Calculated shear modulus, bulk modulus and volume per atom of crystals of three elements

Here the calculated shear modulus, bulk modulus and volume per atom are shown for 9 crystals of three elements. The values come from PBEsol calculations carried out in VASP 6.6.1.

| crystal | structure | shear modulus (GPa) | bulk modulus (GPa) | volume per atom (Å³) |
|---|---|---|---|---|
| CdSO4 | I-4 | 4 | 12.11 | 17.756 |
| Li2BrCl | P4/mmm | 21 | 31.80 | 18.080 |
| Cd3Te2S | P3m1 | 15 | 45.70 | 30.916 |
| Mg3AsP | Pmm2 | 30 | 50.89 | 22.738 |
| CaHF | P4/nmm | 37 | 63.30 | 13.166 |
| Ti2PtSi2 | P4/mbm | 105 | 182.68 | 14.485 |
| MgAl3B8 | Pmmm | 107 | 186.65 | 8.597 |
| TiGeO3 | cubic perovskite | 89 | 196.82 | 11.322 |
| TiTaN | P3m1 | 131 | 247.12 | 12.604 |

Looking at the shear modulus column, TiTaN comes out on top with 131 GPa and CdSO4 at the bottom with 4 GPa. Across most of the table, the crystals with a higher shear modulus are also the ones with a higher bulk modulus. One exception is Li2BrCl compared with Cd3Te2S: its shear modulus is higher, 21 GPa against 15 GPa, but its bulk modulus of 31.80 GPa is lower than the 45.70 GPa of Cd3Te2S. The 3 crystals that contain titanium have a mean shear modulus of 108 GPa, against 36 GPa for the rest.